Calculated volume per atom, density and minimum direct gap for crystals that contain carbon

I ran PBEsol calculations in VASP for 10 crystals that contain carbon and collected their volume per atom, density and minimum direct gap in the table below. The column with the mean atomic mass comes from the formula alone.

| crystal | structure | volume per atom (Å³) | density (g/cm³) | minimum direct gap (eV) | mean atomic mass (u) |
|---|---|---|---|---|---|
| CaAs2C | R-3m | 29.373 | 2.85 | 0.57 | 50.5 |
| GeC | R-3m | 12.243 | 5.74 | 1.70 | 42.3 |
| Se2C | Ima2 | 23.568 | 3.99 | 1.36 | 56.7 |
| SiCO4 | P6_3mc | 13.374 | 2.15 | 5.85 | 17.3 |
| ScZnAlC2 | P-4m2 | 13.207 | 4.06 | 0.52 | 32.3 |
| BaCO3 | R32 | 16.938 | 3.87 | 4.19 | 39.5 |
| Si2GeC3 | I-4m2 | 10.844 | 4.21 | 2.02 | 27.5 |
| Ti2Si3C5 | P3m1 | 11.326 | 3.52 | 1.20 | 24.0 |
| Cs2LiIrC6N6 | Fm-3m | 19.056 | 3.38 | 5.60 | 38.8 |
| ScAlCO | R-3m | 11.527 | 3.60 | 1.24 | 25.0 |

Volume per atom and mean atomic mass broadly move together. Most crystals with a larger volume per atom also have a higher mean atomic mass. An example against the trend: SiCO4 has a larger volume per atom than Si2GeC3, 13.374 Å³ compared with 10.844 Å³, and still a lower mean atomic mass, 17.3 u compared with 27.5 u.

The 3 crystals that contain silicon have a mean volume per atom of 11.848 Å³. For the others the mean is 17.987 Å³. I find the largest volume per atom for CaAs2C, 29.373 Å³, and the smallest volume per atom for Si2GeC3, 10.844 Å³.